Listed here are 14 films with (11-20) faces with their ionisation energy and band gap, calculated with PBEsol in CP2K.

| crystal | crystal structure | film | ionisation energy (eV) | band gap (eV) |
|---|---|---|---|---|
| AlAgTe2(11-20) | P3m1 | 8.8 Å | 4.90 | 1.14 |
| Sc2InCu3O6(11-20) | – | 10 Å, In at the surface | 4.51 | 0.84 |
| AlInSbP(11-20) | P3m1 | 8.5 Å | 4.92 | 0.86 |
| AlAs(11-20) | wurtzite | 6.1 Å | 5.33 | 0.93 |
| In2SbAs(11-20) | P3m1 | 4.4 Å | 5.15 | 1.47 |
| CdSe(11-20) | wurtzite | 6.5 Å | 5.79 | 1.77 |
| Si(11-20) | P6_3/mmc | 7.6 Å, H-capped | 4.91 | 1.82 |
| ZnHgSeS(11-20) | P3m1 | 10.1 Å | 5.40 | 1.11 |
| CsInO2(11-20) | P6_3/mmc | 8.5 Å | 3.41 | 1.58 |
| ZnHg4Se5(11-20) | R3m | 6.4 Å | 5.37 | 0.89 |
| SiGe(11-20) | wurtzite | 7.8 Å, H-capped | 4.82 | 1.68 |
| GaInCu2O4(11-20) | P-3m1 | 6.3 Å | 4.88 | 0.37 |
| ZnCdO2(11-20) | P3m1 | 10.1 Å | 5.80 | 0.63 |
| LiNbO3(11-20) | R3c | 7.7 Å | 7.30 | 2.67 |

The highest ionisation energy in the table is that of LiNbO3(11-20), 7.30 eV. The lowest is that of CsInO2(11-20), 3.41 eV. No clear relation between the band gap and the ionisation energy is apparent in these data.